A table of crystals of space group R3m with shear modulus and elastic constant C13

This table lists 14 crystals of space group R3m. For each one it gives the shear modulus and elastic constant C13. All values were calculated with PET-OMat-S in UPET.

```
crystal      shear modulus (GPa)  C13 (GPa)
Ti2Mo2C3                    91.5      125.6
Ti2AlNi2P                   78.1       84.8
Sc2AlGaN4                  123.7       82.6
Co2Cu2Ag                    51.1       79.2
Zn2AuPdGe2                   9.3       78.1
Ga3In4N7                    67.5       70.0
Al2In3P4N                   37.5       41.6
Mg2Pb3Se2S3                 27.4       38.9
Lu3AsSe3                    26.6       36.6
Si5Sn2                      40.7       31.5
GaInAsP                     33.7       28.1
Ga4InAs5                    33.0       28.0
Si2Sn3                      25.1       26.9
AgAuI2                       6.2       22.6
```

For the shear modulus, the two ends are Sc2AlGaN4 at 123.7 GPa and AgAuI2 at 6.2 GPa. Put the shear modulus next to the elastic constant C13. Mostly, when one goes up, so does the other. But look at Si5Sn2 and Zn2AuPdGe2. Si5Sn2 has the higher shear modulus, 40.7 GPa against 9.3 GPa. Yet its elastic constant C13 is lower: 31.5 GPa against 78.1 GPa.